**Films that contain arsenic, with calculated mean nearest-neighbour distance and band gap**

The table below lists mean nearest-neighbour distance and band gap for 11 films that contain arsenic, calculated with PBEsol in VASP 6.6.1.

| crystal | crystal structure | film | mean nearest-neighbour distance (Å) | band gap (eV) |
|---|---|---|---|---|
| In5Bi3As2(100) | – | 12 Å, As at the surface | 2.88 | 0.0 |
| SnAs(001) | rock salt | 8.6 Å | 2.81 | 0.0 |
| Sr4As2O(100) | I4/mmm | 12.0 Å | 2.71 | 0.0 |
| CaAgAs(11-20) | P6_3/mmc | 6.6 Å | 2.69 | 0.0 |
| AlAs(001) | – | 8 Å, Al at the surface | 2.57 | 0.0 |
| Al2Ga2SbAs3(11-20) | R3m | 8.2 Å | 2.47 | 0.8 |
| Ga3In2As5(11-20) | R3m | 4.1 Å | 2.46 | 1.5 |
| Ga2In2As3P(010) | Cm | 10.3 Å | 2.45 | 0.8 |
| AlGa2SbAs2(010) | Imm2 | 4.1 Å | 2.44 | 1.0 |
| Al2Ga2AsP2Cl3(100) | – | 10 Å, As at the surface | 2.36 | 1.3 |
| B10As2P3N5(11-20) | – | 7 Å, As at the surface | 1.64 | 0.2 |

The mean nearest-neighbour distance ranges from 1.64 Å for B10As2P3N5(11-20) to 2.88 Å for In5Bi3As2(100). In general, the mean nearest-neighbour distance is smaller where the band gap is larger. Against the tendency, Ga3In2As5(11-20) shows a larger band gap than B10As2P3N5(11-20) (1.5 eV against 0.2 eV) together with a larger mean nearest-neighbour distance (2.46 Å against 1.64 Å).